Crystals of two elements, maximum zone-centre phonon frequency without LO shift and minimum optical phonon frequency

Listed below are the maximum zone-centre phonon frequency without LO shift and minimum optical phonon frequency of 8 crystals of two elements, as calculated with rVV10 in VASP 6.6.1. The column with the mean atomic mass needs no calculation, since the formula alone determines it.

```
crystal	mean atomic mass (u)	max. phonon at Γ, no LO shift (cm⁻¹)	min. optical phonon at Γ (cm⁻¹)
MoS2 (R3m)	53.36	440.53	269.87
HfS2 (CdI2 type)	80.87	322.91	137.37
NbRu3 (Cu3Au type)	99.03	203.34	136.88
FeTe (P4/nmm)	91.72	260.18	81.98
PdTe2 (Pa-3)	120.54	144.40	55.68
GaSe (R3m)	74.35	287.38	54.75
MoSe3 (P2_1/m)	83.22	352.43	44.27
Al2Se5 (C2/m)	64.12	427.95	18.42
```

The highest maximum zone-centre phonon frequency without LO shift in the table belongs to MoS2, with 440.53 cm⁻¹, and the lowest to PdTe2, with 144.40 cm⁻¹. The maximum zone-centre phonon frequency without LO shift and the mean atomic mass tend to move in opposite directions: where the maximum zone-centre phonon frequency without LO shift is higher, the mean atomic mass is usually lower. This does not hold for MoSe3 and GaSe. The maximum zone-centre phonon frequency without LO shift of MoSe3 is higher (352.43 cm⁻¹ against 287.38 cm⁻¹), but its mean atomic mass of 83.22 u is higher than the 74.35 u of GaSe.